Calculated transverse speed of sound, elastic constant C44, basal-plane phonon-limited resistivity at 300 K and density for crystals of space group I4/mmm

Listed are 10 crystals of space group I4/mmm with their transverse speed of sound, elastic constant C44, basal-plane phonon-limited resistivity at 300 K and density, as calculated in the unnamed code with PBEsol.

```
crystal  transverse speed of sound (km/s)  C44 (GPa)  basal-plane phonon-limited resistivity at 300 K (μΩ cm)  density (g/cm³)
Ta3Nb2                                2.0         51                                                    15.07           13.740
NiCu2Pt                               2.2         94                                                     6.52           13.082
InNi3                                 2.4         94                                                    10.81            9.688
Nb3Cu2                                2.7         59                                                    17.56            8.809
Nb7V                                  1.9         19                                                    25.14            8.577
V3Cu2                                 3.1         68                                                    25.30            7.537
YAg2B2C                               2.8         35                                                    17.69            7.011
Ti3MoC4                               6.0        193                                                    26.48            6.038
Ti3VC4                                6.2        186                                                    27.82            5.263
TiAl3                                 5.2         98                                                     9.65            3.436
```

- In elastic constant C44, the table spanned 19 GPa (Nb7V) to 193 GPa (Ti3MoC4).
- A tendency showed between transverse speed of sound and elastic constant C44: the two mostly rose together.
- YAg2B2C and NiCu2Pt did not fit the tendency. YAg2B2C had the higher transverse speed of sound, 2.8 km/s against 2.2 km/s, and still the lower elastic constant C44, 35 GPa against 94 GPa.
- The 3 crystals that contain titanium had a mean elastic constant C44 of 159 GPa, the others one of 60 GPa.